# Net spin moment per atom, work function and density of states near the Fermi level of films with (001) faces that contain oxygen

For each of 8 films with (001) faces that contain oxygen the table gives net spin moment per atom, work function and density of states near the Fermi level from LDA calculations run in SIESTA 5.4.2. Before the property calculations, each structure was relaxed with PBEsol.

```
crystal       crystal structure                     film  net moment per atom (μB)  work function (eV)  DOS within 0.2 eV of the Fermi level (states/eV per atom)
Sr2VO4(001)                   –  13 Å, Sr at the surface                     0.109                1.64                                                      0.357
BaSrVO4(001)                  –  13 Å, Ba at the surface                     0.111                0.85                                                      0.324
VO2(001)                 rutile                    7.0 Å                     0.177                4.83                                                      0.550
SrNiO2(001)                Cmcm                    3.7 Å                     0.250                3.24                                                      0.948
CrO2(001)              P4_2/mnm                    7.2 Å                     0.651                6.23                                                      0.219
MgCo2O3(001)                  –  12 Å, Mg at the surface                     0.964                3.16                                                      1.224
CoO(001)                      –  12 Å, Co at the surface                     1.376                4.88                                                      1.750
MnCo2O3(001)                  –  12 Å, Mn at the surface                     1.607                3.84                                                      1.382
```

In this table, a higher density of states near the Fermi level usually comes with a larger net spin moment per atom. The tendency fails for Sr2VO4(001) compared with CrO2(001). Its density of states near the Fermi level is higher (0.357 states/eV per atom against 0.219 states/eV per atom), but its net spin moment per atom is smaller (0.109 μB against 0.651 μB). Crystals that contain cobalt (3 in the table) average 1.316 μB in net spin moment per atom, while the others average 0.260 μB. No crystal in the table exceeds MnCo2O3(001) in net spin moment per atom (1.607 μB), and none falls below Sr2VO4(001) (0.109 μB).